A table of maximum atomic spin moment and density of states near the Fermi level for films that contain palladium

We used VASP with r2SCAN to calculate the maximum atomic spin moment and density of states near the Fermi level of 9 films that contain palladium. The table shows what came out. All crystal structures come from an earlier relaxation with PBEsol.

| crystal | crystal structure | film | max. spin moment of an atom (μB) | DOS within 0.2 eV of the Fermi level (states/eV per atom) |
|---|---|---|---|---|
| MnPd(110) | CsCl type | 4.3 Å | 4.243 | 0.340 |
| MnPdGe(10-10) | P-62m | 10.2 Å | 3.955 | 0.346 |
| Mn2CoPd(110) | P4/mmm | 4.1 Å | 3.898 | 0.603 |
| FePd3(111) | Cu3Au type | 6.6 Å | 3.507 | 0.706 |
| CoPd(001) | C2/m | 4.4 Å | 2.173 | 0.814 |
| Co2NiPd(110) | Pmmm | 4.2 Å | 2.087 | 0.861 |
| VPd3(100) | I4/mmm | 3.8 Å | 1.850 | 1.029 |
| CoPdGe(100) | P4/nmm | 8.9 Å | 1.724 | 0.485 |
| NiPd(11-20) | WC type | 8.0 Å | 1.074 | 0.924 |

Most of the time, the crystals whose density of states near the Fermi level is higher are the ones whose maximum atomic spin moment is smaller. CoPd(001) and CoPdGe(100) depart from this pattern. The density of states near the Fermi level is higher for CoPd(001) (0.814 states/eV per atom) than for CoPdGe(100) (0.485 states/eV per atom), yet the maximum atomic spin moment of CoPd(001), at 2.173 μB, is larger than the 1.724 μB found for CoPdGe(100). For the 3 crystals in the table that contain manganese, the mean density of states near the Fermi level comes to 0.430 states/eV per atom. For all the others it is 0.803 states/eV per atom. The density of states near the Fermi level ranges from 0.340 states/eV per atom for MnPd(110) up to 1.029 states/eV per atom for VPd3(100).